## Formation energy and maximum atomic spin moment of crystals of three elements

Below are formation energy and maximum atomic spin moment of 7 crystals of three elements. They come from LDA calculations run in SIESTA. The mean atomic mass is not a result of the calculations. It follows from the formula.

\begin{tabular}{lrrr}
\hline
crystal & formation energy (eV/atom) & mean atomic mass (u) & max. spin moment of an atom (μB) \\
\hline
TiVN2 (P-3m1) & -1.9213 & 31.71 & 0.00 \\
TiAlNi (Amm2) & -0.5253 & 44.51 & 0.38 \\
Hf2Ti2N3 (R3m) & -2.0721 & 70.68 & 0.00 \\
CoNi2Pd (P2/m) & 0.1046 & 70.68 & 1.64 \\
NbVSe4 (P-6m2) & -0.8035 & 76.62 & 0.86 \\
MgMnTe2 (P3m1) & -0.1899 & 83.61 & 4.42 \\
FeCoPt (C2/m) & -0.0104 & 103.29 & 2.65 \\
\hline
\end{tabular}

On the whole, the maximum atomic spin moment follows the formation energy upward. One exception involves CoNi2Pd and MgMnTe2. Of the two, CoNi2Pd has the higher formation energy, 0.1046 eV/atom to -0.1899 eV/atom. Its maximum atomic spin moment, at 1.64 μB, is smaller than the 4.42 μB of MgMnTe2. Of all entries, CoNi2Pd has the highest formation energy (0.1046 eV/atom). Hf2Ti2N3 has the lowest (-2.0721 eV/atom). The 3 crystals that contain titanium have a mean formation energy of -1.5062 eV/atom. The others average -0.2248 eV/atom.